## Calculated onset of strong absorption and effective hole mass of crystals that contain sulfur

For 14 crystals that contain sulfur, the table gives the onset of strong absorption and effective hole mass as obtained from PBEsol calculations carried out with VASP 6.6.1. The column with the mean atomic mass is taken from the formula of each crystal rather than computed. Whether each of these crystals can be made is a question these calculations do not answer, and some of them exist only on paper.

```
crystal              mean atomic mass (u)  onset of absorption above 10 per μm (eV)  hole mass (mₑ)
Ca2Ag3AuSi2S8 (P2)                     57                                     2.394             2.1
NaAl2Ag3B2S8 (C2)                      42                                     3.020             1.2
Na3Al2AgB2S8 (C2)                      32                                     3.281             1.1
Be4SO3 (Imma)                          15                                     6.126             0.8
Ga3InS6 (P1)                           52                                     2.954             0.8
Be8S7O (Imm2)                          20                                     4.895             0.7
GaIn3S6 (P1)                           61                                     2.774             0.6
CuBSeS (I2_12_12_1)                    46                                     2.658             0.6
Mg2InAgS4 (I-42m)                      50                                     2.821             0.5
AlGa3Te2Se2S2 (P1)                     71                                     2.447             0.5
CaAu2SiS4 (I222)                       74                                     2.563             0.5
Mg5HgSe2S4 (P3m1)                      51                                     3.225             0.4
CaAgAuSiS4 (C2)                        63                                     2.487             0.4
MgSn2SeS2 (I4/mmm)                     67                                     1.290             0.2
```

There is a general tendency in the table for the mean atomic mass to be lower when the onset of strong absorption is higher. Ga3InS6 and CuBSeS go against this trend. Ga3InS6 has the higher onset of strong absorption of the two (2.954 eV against 2.658 eV), yet its mean atomic mass, 52 u, is higher than that of CuBSeS, 46 u.